**Computed density of states near the Fermi level and work function of films with (110) faces**

Here we have 7 films with (110) faces. Their density of states near the Fermi level and work function were computed with BEEF-vdW, using VASP. The crystal structures had been relaxed beforehand, using r2SCAN.

| crystal | crystal structure | film | DOS within 0.2 eV of the Fermi level (states/eV per atom) | work function (eV) |
|---|---|---|---|---|
| Ti2N(110) | rutile | 3.5 Å | 0.884 | 3.8 |
| Zr3AlIn2(110) | P4/mmm | 6.5 Å | 1.140 | 4.0 |
| Sc5As4Se(110) | I4/m | 12.1 Å | 0.238 | 4.0 |
| Al5Co2NiIr2(110) | P2/m | 7.9 Å | 0.605 | 4.6 |
| TiNb2Mo3(110) | P4/mmm | 9.0 Å | 1.075 | 4.6 |
| TiTa4Mo5(110) | P4/mmm | 9.0 Å | 0.947 | 4.8 |
| NiRu2Si2Ge(110) | P4/mmm | 6.3 Å | 0.494 | 5.0 |

For the work function, the extremes are NiRu2Si2Ge(110) (5.0 eV) and Ti2N(110) (3.8 eV). Sorting the table by density of states near the Fermi level does not bring the work function into any clear order.